To get a feel for how such data can be read, we start from a table of 11 crystals of space group C2. Their density, volume per atom and band gap were calculated with r2SCAN in VASP. The mean atomic mass in the table is not a result of the calculations. It follows directly from the chemical formula. A calculation of this kind does not reveal whether each crystal can be made in practice, and some of the crystals here exist only on paper.

```
crystal,density (g/cm³),mean atomic mass (u),volume per atom (Å³),band gap (eV)
SiGeS2O2,2.833,32.8,19.23,3.1
Ti4Al3Si4Ge,4.182,38.1,15.13,0.0
Zr3HfSe4S4,4.902,74.7,25.30,0.5
Mg3Zn3In4N8,5.678,46.7,13.65,0.3
TiMoSi2Ge2,6.537,57.5,14.62,0.0
Hg2GeSnAs2P2,6.576,100.5,25.39,0.0
Pb3As2O8,7.467,69.2,15.39,3.9
Au4Br2N3Cl,8.580,102.5,19.84,0.0
RhRu,12.415,102.0,13.64,0.0
Ti2CuW3,12.722,118.5,15.46,0.0
Pd5Pt3Mo4,13.875,125.1,14.97,0.0
```

Of all the crystals listed, Hg2GeSnAs2P2 has the largest volume per atom (25.39 Å³) and RhRu the smallest (13.64 Å³). Knowing the volume per atom of a crystal in this table does not tell us much about its density, since the two show no clear relation here.

The link between these quantities is simple. Density is the mean atomic mass divided by the volume per atom, and if we work in u and Å³, multiplying by 1.6605 gives the value in g/cm³. Looking only at the volume per atom, we could hardly tell Ti4Al3Si4Ge (15.13 Å³) from Pd5Pt3Mo4 (14.97 Å³). Their density, on the other hand, is clearly different, with 4.182 g/cm³ and 13.875 g/cm³.